### Volume per atom and bulk modulus across crystals that contain potassium

Below are volume per atom and bulk modulus of 17 crystals that contain potassium. The values come from SevenNet-l3i5 calculations run in SevenNet 0.13.0.

| crystal | structure | volume per atom (Å³) | bulk modulus (GPa) |
|---|---|---|---|
| RbKCd2F6 | Fm-3m | 18.051 | 56 |
| K2NaSbS4 | I-42m | 28.152 | 16 |
| RbK2Ti3P3Br6 | P-62m | 29.762 | 36 |
| KLaZr2O6 | Pmm2 | 14.768 | 132 |
| K2Na3F5 | R-3m | 15.536 | 35 |
| KYF4 | R-3m | 16.550 | 49 |
| CsKSn2Cl6 | P4/mmm | 35.130 | 22 |
| KNa2Te3 | P-62m | 36.920 | 20 |
| KGdRu2O6 | P4/mmm | 12.367 | 177 |
| K2TaBiO6 | Amm2 | 14.401 | 88 |
| RbKTa2O6 | C2/m | 16.775 | 65 |
| Rb3K3Au2O2 | P-4m2 | 32.760 | 18 |
| KLaHf2O6 | P4/mmm | 14.034 | 166 |
| KAlRu2O6 | Imm2 | 11.326 | 188 |
| CsK3Br4 | Im-3m | 35.971 | 15 |
| K4ZrHfF12 | C2 | 15.118 | 40 |
| K4TaBiSb2O12 | I4/mmm | 13.623 | 119 |

Bulk modulus ranges from 15 GPa for CsK3Br4 to 188 GPa for KAlRu2O6. As a rule, the volume per atom is smaller in crystals whose bulk modulus is higher. RbKCd2F6 and K2Na3F5 go against this tendency. RbKCd2F6 has the higher bulk modulus (56 GPa against 35 GPa), yet its volume per atom is larger: 18.051 Å³ against 15.536 Å³. The same break in the trend shows for CsKSn2Cl6 and K2NaSbS4. The bulk modulus of CsKSn2Cl6 is higher, 22 GPa against 16 GPa, while its volume per atom (35.130 Å³) is larger than that of K2NaSbS4 (28.152 Å³).